**Computed density, band gap and lattice parameter a for a set of crystals of space group R3 that contain oxygen**

This table lists 15 crystals of space group R3 that contain oxygen together with their density, band gap and lattice parameter a, each computed with LDA as implemented in CP2K.

| crystal | density (g/cm³) | band gap (eV) | a (Å) |
|---|---|---|---|
| Na2TiMoO6 | 4.374 | 1.78 | 5.335 |
| Mg2TiGeO6 | 4.502 | 3.34 | 4.983 |
| Al3GaO6 | 4.755 | 4.95 | 4.791 |
| CaMgSn2O6 | 5.531 | 2.87 | 5.366 |
| Ti2ZnCdO6 | 5.758 | 3.09 | 5.119 |
| AlGa3O6 | 5.966 | 3.39 | 4.919 |
| MgCdGe2O6 | 6.098 | 2.61 | 5.014 |
| AlGaIn2O6 | 6.566 | 2.09 | 5.210 |
| TiCd2SnO6 | 6.710 | 2.23 | 5.326 |
| Al2SnPbO6 | 7.467 | 1.20 | 5.205 |
| Ag2BiPO6 | 7.547 | 0.00 | 5.367 |
| Ag2BiAsO6 | 7.731 | 0.00 | 5.454 |
| Ag2BiSbO6 | 7.865 | 0.00 | 5.606 |
| ScAlBi2O6 | 8.113 | 2.75 | 5.508 |
| AlBi3O6 | 8.988 | 2.11 | 5.752 |

Values of the lattice parameter a range from 4.791 Å for Al3GaO6 to 5.752 Å for AlBi3O6. On the whole, the data show a positive tendency, with a higher density mostly found alongside a larger lattice parameter a. Na2TiMoO6 and AlGa3O6 run counter to this tendency. The lattice parameter a of Na2TiMoO6 (5.335 Å) exceeds that of AlGa3O6 (4.919 Å), whereas the density of Na2TiMoO6 (4.374 g/cm³) is lower than that of AlGa3O6 (5.966 g/cm³). The tendency is broken too by CaMgSn2O6 relative to Al2SnPbO6: despite the larger lattice parameter a of CaMgSn2O6 (5.366 Å, against 5.205 Å for Al2SnPbO6), the density of CaMgSn2O6 (5.531 g/cm³) is lower than that of Al2SnPbO6 (7.467 g/cm³). Along the series Ag2BiPO6 5.367 Å, Ag2BiAsO6 5.454 Å, Ag2BiSbO6 5.606 Å, in which a single element is replaced by the one below it in its group, the lattice parameter a increases at every step. As is usual for LDA, the computed volumes are slightly too small and the densities correspondingly slightly too high.